VASP was used with HSEsol to calculate the minimum direct gaps of 12 crystals of space group R3m that contain phosphorus. The table gives the results. Relaxation of the structures was done first, with PBEsol. The mean atomic mass was worked out from the formula. The calculations did not produce it.

\begin{tabular}{lrr}
\hline
crystal & mean atomic mass (u) & minimum direct gap (eV) \\
\hline
AlBP2 & 25 & 2.305 \\
Al5As2P3 & 38 & 2.963 \\
GaAlP2 & 40 & 2.811 \\
Al2AsP & 40 & 2.928 \\
Al3Ga4P7 & 41 & 2.671 \\
AlGa3P3N & 43 & 0.992 \\
AlGa3AsP3 & 50 & 1.866 \\
AlInP2 & 51 & 2.402 \\
Ga2AsP & 61 & 1.847 \\
Ga5As3P2 & 64 & 1.743 \\
GaInAsP & 73 & 0.616 \\
In2AsP & 84 & 0.757 \\
\hline
\end{tabular}

The minimum direct gap tends to fall as the mean atomic mass rises. It is mostly smaller where the mean atomic mass is higher. GaAlP2 and AlBP2 break the tendency. With 40 u, the mean atomic mass of GaAlP2 is higher than the 25 u of AlBP2. Its minimum direct gap, 2.811 eV, is larger than the 2.305 eV of AlBP2.